### Point defects in crystals that contain aluminium and their calculated change in volume per atom and distance to the site's neighbours

For 15 point defects in crystals that contain aluminium, the change in volume per atom and distance to the site's neighbours given below were calculated at the PBEsol level using Quantum ESPRESSO.

```
crystal      crystal structure                                                               defect  change in volume (%)  mean distance to neighbours (Å)
Al3Cu2                   P-3m1                                           In-doped, cell of 30 atoms                   4.4                             2.82
Hf3Nb2Al3             P6_3/mcm                                                               25% Sc                   1.6                             2.79
Sc2AlN3                   Immm  Ge-doped, −1.5% biaxial strain in the (001) plane, cell of 30 atoms                   0.2                             2.09
Al2CoCu                 P4/mmm                                                             12.5% Mn                  −0.1                             2.66
Al3Ga2In3N8               P3m1                                           Si-doped, cell of 48 atoms                  −0.5                             1.80
AlAgSiO4                   I-4                                           Sn-doped, cell of 35 atoms                   3.3                             2.05
GaAlN2                    P3m1                                                             16.7% Ge                   1.5                             1.97
Li3Al2                    R-3m                                                               25% Zn                  −2.3                             2.89
AlGa2In2N5                Imm2                                                                10% C                   1.3                             2.06
Al3In2As5                  R3m                                                             16.7% Ge                   0.9                             2.49
ScAlGa2N4                P-42m                                           Sn-doped, cell of 32 atoms                   3.2                             2.11
AlInO3                     R3c                                           Zn-doped, cell of 40 atoms                  −0.8                             2.14
AlB2N3                    P3m1                                                             6.25% Si                   1.9                             1.75
AlGaAsN                     Pm                                                                25% S                  −0.5                             2.42
AlIn2N3                   P3m1                                                             8.33% Ge                   5.0                             2.46
```

The change in volume per atom and the distance to the site's neighbours of these crystals do not appear to be related in any systematic way. Of all entries, the change in volume per atom is largest for AlIn2N3 with 8.33% Ge, at 5.0 %, and smallest for Li3Al2 with 25% Zn, at −2.3 %.